### Computed densities of states near the Fermi level of crystals that contain tin

Calculations with SCAN, run in VASP, gave the densities of states near the Fermi level of 8 crystals that contain tin, which are listed in the table. Before these calculations, the structures were relaxed with rev-vdW-DF2. Unlike the other columns, the mean atomic mass did not come from the calculations. It followed directly from the formula.

```
crystal	mean atomic mass (u)	DOS within 0.2 eV of the Fermi level (states/eV per atom)
WSnS4 (P3m1)	71.8	0.22
Si3GeSnC3 (P3m1)	39.0	0.22
CuSnS2 (P4mm)	61.6	0.34
SnPbSbF (Amm2)	116.7	0.38
SnPbSbH (Amm2)	112.2	0.38
CuSn3O4 (P4mm)	60.5	0.19
ZrSnSe4 (P2/m)	87.6	0.19
TiSnTe4 (P2/m)	112.8	0.48
```

Across the table, the density of states near the Fermi level was generally higher for crystals whose mean atomic mass was higher. The tendency did not hold for ZrSnSe4 and Si3GeSnC3. Although the mean atomic mass of ZrSnSe4 was higher (87.6 u, compared with 39.0 u), its density of states near the Fermi level came out lower (0.19 states/eV per atom, compared with 0.22 states/eV per atom). With a mean atomic mass of 61.6 u for CuSnS2 and 60.5 u for CuSn3O4, the two crystals were close in mean atomic mass, yet their density of states near the Fermi level came out clearly apart, at 0.34 states/eV per atom and 0.19 states/eV per atom.